## Band gap and mean nearest-neighbour distance for films that contain cadmium

This table holds band gap and mean nearest-neighbour distance of 6 films that contain cadmium. None of it is measured. I calculated everything with PBEsol in VASP.

```
crystal         crystal structure                     film  band gap (eV)  mean nearest-neighbour distance (Å)
Mg2Cd3O5(001)                   –  12 Å, Mg at the surface           0.55                                 2.20
Cd2HgS3(11-20)               P3m1                    6.2 Å           1.40                                 2.48
Cd2PI(11-20)                 P3m1                    8.7 Å           1.34                                 2.56
CdAgSb(110)          half-Heusler                    4.6 Å           0.00                                 2.73
ZrCdAu(110)                     –  10 Å, Cd at the surface           0.00                                 2.82
Cd3Sn2(111)                     –  13 Å, Sn at the surface           0.00                                 3.08
```

Cd3Sn2(111) has the largest mean nearest-neighbour distance in the table, 3.08 Å. Mg2Cd3O5(001) has the smallest, 2.20 Å. Crystals with a larger band gap mostly have a smaller mean nearest-neighbour distance. One exception: Cd2HgS3(11-20) has a larger band gap than Mg2Cd3O5(001), 1.40 eV against 0.55 eV, but its mean nearest-neighbour distance is larger, 2.48 Å against 2.20 Å.